**Formation energy, band gap and lattice parameter b of crystals of space group Pm that contain nitrogen**

The formation energy, band gap and lattice parameter b in the following table were computed in VASP 6.6.1 with SCAN, for 8 crystals of space group Pm that contain nitrogen. The mean atomic mass in the table is not a result of the calculations. It follows directly from the formula.

\begin{tabular}{lrrrr}
\hline
crystal & formation energy (eV/atom) & band gap (eV) & b (Å) & mean atomic mass (u) \\
\hline
Sc3Al3Ga2N8 & -1.45 & 3.224 & 3.2714 & 29.2 \\
Y3Al3Ga2N8 & -1.30 & 1.716 & 3.3562 & 37.4 \\
Al2GaInN4 & -0.96 & 2.073 & 3.2155 & 36.8 \\
Al3Ga2In3N8 & -0.76 & 1.500 & 3.2642 & 42.3 \\
Ga2In2AsN3 & -0.19 & 0.000 & 3.5517 & 60.8 \\
GaIn3As3N & -0.18 & 0.000 & 3.9983 & 81.6 \\
HfGeSn4N8 & -0.14 & 0.873 & 3.3882 & 59.9 \\
GaInSb2N4 & 0.23 & 0.000 & 3.3645 & 60.5 \\
\hline
\end{tabular}

There is a general tendency for the lattice parameter b and the mean atomic mass to rise together, though not in every case. This does not hold for Sc3Al3Ga2N8 and Al2GaInN4. Although Sc3Al3Ga2N8 has a larger lattice parameter b, 3.2714 Å against 3.2155 Å, its mean atomic mass of 29.2 u is lower than the 36.8 u of Al2GaInN4. If you separate the 4 crystals that contain aluminium from the others, the mean lattice parameter b comes to 3.2768 Å for them and 3.5757 Å for the rest.